# Table of density, Fermi velocity and volume per atom for crystals of space group P3m1

For 8 crystals of space group P3m1, the density, Fermi velocity and volume per atom were calculated with r2SCAN using VASP, and the results are collected in the table below. The mean atomic mass column is taken from the formula rather than from the calculations.

```
crystal  density (g/cm³)  mean Fermi velocity (×10⁵ m/s)  volume per atom (Å³)  mean atomic mass (u)
AlCuO2             4.630                            1.15                 10.99                 30.63
NbAlN2             5.136                            3.01                 11.96                 36.98
AlMoN2             5.629                            2.36                 11.13                 37.74
Al2CuAg            6.210                            8.73                 15.07                 56.34
HfWN2             12.345                            2.17                 13.13                 97.59
RhPbAsP            7.118                            6.96                 24.26                104.00
CoPtMo2           12.717                            3.84                 14.56                111.48
PdPtSbI            9.903                            4.72                 23.06                137.54
```

The largest volume per atom in the table belongs to RhPbAsP, at 24.26 Å³, and the smallest to AlCuO2, at 10.99 Å³. The Fermi velocity and the volume per atom broadly move together: crystals with a higher Fermi velocity mostly show a larger volume per atom. The tendency does not hold for NbAlN2 and HfWN2. The Fermi velocity is 3.01 ×10⁵ m/s for NbAlN2 and 2.17 ×10⁵ m/s for HfWN2, while the volume per atom is 11.96 Å³ and 13.13 Å³ respectively, so the volume per atom of NbAlN2 is smaller. The 4 crystals that contain aluminium have a mean volume per atom of 12.29 Å³, compared with 18.75 Å³ for the rest.